## Values of mean nearest-neighbour distance, density and formation energy in a set of crystals that contain strontium

The table lists the mean nearest-neighbour distance, density and formation energy of 9 crystals that contain strontium, calculated with PBEsol in the unnamed code. Unlike the calculated columns, the mean atomic mass comes from the formula.

| crystal | mean nearest-neighbour distance (Å) | density (g/cm³) | formation energy (eV/atom) | mean atomic mass (u) |
|---|---|---|---|---|
| Ba2SrTi3O9 (P4/mmm) | 2.1254 | 5.86 | −3.2331 | 43 |
| SrCa7 (P-6m2) | 3.8672 | 1.82 | 0.0110 | 46 |
| BaSrNi2S6 (P-3m1) | 2.4428 | 4.47 | −0.9563 | 53 |
| Sr3La3Ga2O10 (Fmm2) | 2.0829 | 6.30 | −2.7154 | 54 |
| BaSrCuO3 (Pmmm) | 2.1555 | 6.02 | −2.0765 | 56 |
| BaSrHfSnO6 (Pmmm) | 2.2200 | 7.39 | −2.8615 | 62 |
| Sr6TeCN2 (P4/mmm) | 2.6986 | 4.58 | −0.4000 | 69 |
| Sr2TiTaNi2As4 (C222) | 2.6227 | 6.89 | −0.7775 | 82 |
| SrCaSbI (Pmmm) | 3.1648 | 4.54 | −1.2955 | 94 |

- The mean nearest-neighbour distance is largest for SrCa7, at 3.8672 Å, and smallest for Sr3La3Ga2O10, at 2.0829 Å.
- In most cases, the larger the mean nearest-neighbour distance, the higher the formation energy.
- The trend does not hold for SrCaSbI and Sr2TiTaNi2As4, among others: SrCaSbI has the larger mean nearest-neighbour distance of the two (3.1648 Å against 2.6227 Å) but a lower formation energy (−1.2955 eV/atom against −0.7775 eV/atom).